Here we list density of states near the Fermi level, volume per atom and density for 16 crystals of space group R-3m. The calculations used r2SCAN+rVV10 and were run in the unnamed code. The mean atomic mass is given by the formula of each crystal. It is not a result of the calculations.

| crystal | mean atomic mass (u) | DOS within 0.2 eV of the Fermi level (states/eV per atom) | volume per atom (Å³) | density (g/cm³) |
|---|---|---|---|---|
| Bi | 208.98 | 0.07 | 35.454 | 9.788 |
| In4Te3 | 120.30 | 0.45 | 29.977 | 6.663 |
| Cd2TeSe | 107.85 | 0.22 | 25.070 | 7.143 |
| GeSb2S4 | 63.48 | 0.36 | 22.657 | 4.653 |
| InPd | 110.62 | 0.38 | 17.876 | 10.276 |
| InCu | 89.18 | 0.38 | 17.413 | 8.505 |
| Nb2V3Mo | 72.43 | 0.70 | 15.484 | 7.768 |
| AlMo | 61.47 | 0.59 | 15.366 | 6.643 |
| Pd | 106.42 | 2.15 | 14.751 | 11.980 |
| IrMo | 144.09 | 0.75 | 14.691 | 16.286 |
| TiNiSi4 | 36.48 | 0.32 | 14.531 | 4.169 |
| NiIrSi4 | 60.54 | 0.18 | 14.092 | 7.134 |
| CuMo | 79.75 | 0.68 | 13.721 | 9.651 |
| Cu | 63.55 | 0.29 | 11.293 | 9.344 |
| Ti2CN | 30.44 | 0.32 | 9.745 | 5.186 |
| Ti3AlN4 | 28.33 | 0.37 | 9.169 | 5.130 |

- The table shows a trend. Where the mean atomic mass is higher, the density is mostly higher.
- One exception is In4Te3. It has a higher mean atomic mass than CuMo (120.30 u against 79.75 u), but its density is lower (6.663 g/cm³ against 9.651 g/cm³).
- Although its atoms weigh more, In4Te3 is less dense than CuMo. Its volume per atom is larger, 29.977 Å³ against 13.721 Å³. Density depends only on mass and volume per atom, so this is the reason.